The formation energy, density, density of states near the Fermi level and mean nearest-neighbour distance of crystals that contain aluminium

Using PBEsol in VASP 6.6.1, the formation energy, density, density of states near the Fermi level and mean nearest-neighbour distance were calculated for 11 crystals that contain aluminium, and these values make up the table below.

```
crystal	formation energy (eV/atom)	density (g/cm³)	DOS within 0.2 eV of the Fermi level (states/eV per atom)	mean nearest-neighbour distance (Å)
ZnAl2GeO6 (P-6m2)	-2.06	4.61	0.08	1.85
AlSn2BiO6 (Fm-3m)	-1.40	7.54	0.03	2.10
Zr5AlSiC3 (R3m)	-0.83	5.78	0.33	2.41
La2Al3Pb (Pmm2)	-0.45	6.10	0.43	2.82
BaAl2In2 (Imm2)	-0.30	5.38	0.27	2.91
Al6Ni (I4/mmm)	-0.19	3.50	0.37	2.66
AlIn5Ni3 (P3m1)	-0.18	7.75	0.43	2.58
LiAl (Fd-3m)	-0.18	1.78	0.18	2.74
AlCuSn (Fmmm)	0.00	6.65	0.38	2.68
TaAl4W (Cmmm)	0.02	8.39	0.82	2.72
Al5Sn2 (I4/mmm)	0.11	4.53	0.44	2.92
```

There is a tendency in the table for a higher density of states near the Fermi level to go together with a higher formation energy, even if not every crystal fits it. An example that breaks the trend is La2Al3Pb, whose density of states near the Fermi level of 0.43 states/eV per atom is higher than the 0.18 states/eV per atom of LiAl, but whose formation energy of -0.45 eV/atom is lower than the -0.18 eV/atom of LiAl. At 0.82 states/eV per atom, the density of states near the Fermi level of TaAl4W is the highest in the table, whereas AlSn2BiO6 has the lowest density of states near the Fermi level, with 0.03 states/eV per atom.